Calculations with rigid-ion Morse in LAMMPS were carried out for 11 crystals that contain magnesium, and the resulting density, bulk modulus, shear modulus and volume per atom are tabulated below. The calculations do not decide whether all the crystals can be made, and some of them have not been made at all.

```
crystal         structure  density (g/cm³)  bulk modulus (GPa)  shear modulus (GPa)  volume per atom (Å³)
Mg4ZrGeO8             I-4            3.479                  55                12.06                  13.3
MgZn3Si2Ge2O12         P1            4.322                  63                37.65                  11.8
Mg2Zn5O7               Cm            4.907                 142                35.55                  11.8
MgZn2SiO5          P4/nmm            4.626                 153                74.48                  10.5
Mg2ZrGeO6              R3            4.707                 163                76.68                  10.9
SrMgTi2O6           Fm-3m            4.345                 171                99.83                  11.6
MgTiGeO5             Amm2            4.168                 171                81.06                  11.2
Mg2NiO3              Immm            4.566                 176               105.57                   9.4
Mg3Zn2O5             C2/m            5.046                 176               105.35                   9.3
Mg4Ti2SiGeO12          R3            4.003                 177                81.85                  10.1
Mg4Zn3O7             R-3m            5.159                 177               105.80                   9.3
```

The shear modulus ranges from 12.06 GPa for Mg4ZrGeO8 to 105.80 GPa for Mg4Zn3O7. If the crystals are compared pairwise, the one with the higher shear modulus mostly also has the higher bulk modulus. An exception to this is found in Mg2NiO3 and Mg4Ti2SiGeO12. The shear modulus of Mg2NiO3 is higher (105.57 GPa against 81.85 GPa), yet its bulk modulus is lower, at 176 GPa compared with 177 GPa. Averaged over the 5 crystals that contain germanium, the shear modulus comes to 57.86 GPa, against 87.76 GPa for the crystals that do not.